This table covers 12 crystals that contain sodium. The columns give formation energy, effective electron mass and band gap, calculated with PBEsol using VASP 6.6.1. Unlike the other columns, the mean atomic mass follows from the formula and was not calculated.

| crystal | structure | formation energy (eV/atom) | mean atomic mass (u) | electron mass (mₑ) | band gap (eV) |
|---|---|---|---|---|---|
| NaInTeS | I2_12_12_1 | -0.679 | 74.37 | 0.20 | 1.555 |
| Na4SiGeO6 | Cm | -2.130 | 24.06 | 0.45 | 3.335 |
| RbNaO2 | Pmmn | -1.041 | 35.11 | 0.93 | 1.748 |
| NaBiTe2 | I4_1/amd | -0.478 | 121.79 | 0.06 | 0.392 |
| NaO | P-62m | -1.118 | 19.49 | 0.72 | 1.818 |
| NaLi2F3 | P2/m | -2.830 | 15.64 | 0.72 | 7.501 |
| Na3LiI4 | P-43m | -1.334 | 72.94 | 0.35 | 3.792 |
| NaH2N | Fddd | -0.412 | 9.75 | 0.43 | 1.859 |
| NaSr2AuO4 | P4/mmm | -1.891 | 57.40 | 0.65 | 1.456 |
| Na3AlSeC | Ima2 | -0.151 | 31.16 | 0.17 | 0.506 |
| NaSbN2 | R-3m | -0.011 | 43.19 | 0.19 | 1.625 |
| Na5InS4 | P2_1/m | -1.023 | 35.80 | 0.27 | 1.976 |

For the formation energy, NaLi2F3 marks the low end of the table and NaSbN2 the high end. On the whole, the formation energy drops as the effective electron mass rises. RbNaO2 and Na4SiGeO6 go against the tendency. The effective electron mass is larger for RbNaO2, at 0.93 mₑ against 0.45 mₑ. Its formation energy is still higher, at -1.041 eV/atom against -2.130 eV/atom.